### A table of crystals of space group Amm2 that contain carbon with mean nearest-neighbour distance and density

The mean nearest-neighbour distance and density below are computed values. We got them with PBE in CP2K, for 7 crystals of space group Amm2 that contain carbon. Everything is calculated except the mean atomic mass. That one you read off the formula.

```
crystal     mean nearest-neighbour distance (Å)  mean atomic mass (u)  density (g/cm³)
Si3Ge2SnC2                               2.0891                  46.5              4.6
CrW2CN2                                  2.1393                  76.6             13.1
Ta2NbCN2                                 2.1116                  82.5             11.7
LiBC5                                    1.5914                  11.1              2.0
Si3Ge2PbC2                               2.1094                  57.6              5.4
Si8GeSn6C                                2.3803                  63.8              4.3
Si2Ge3C3                                 1.8966                  38.8              4.3
```

Put the mean nearest-neighbour distance next to the mean atomic mass. Mostly, when one goes up, so does the other. But look at Si8GeSn6C and Ta2NbCN2. Si8GeSn6C has the larger mean nearest-neighbour distance, 2.3803 Å against 2.1116 Å. Yet its mean atomic mass is lower: 63.8 u against 82.5 u. The mean nearest-neighbour distance runs from 1.5914 Å for LiBC5 up to 2.3803 Å for Si8GeSn6C.

Keep in mind that PBE tends to overestimate volumes a little. The densities are then a little too low.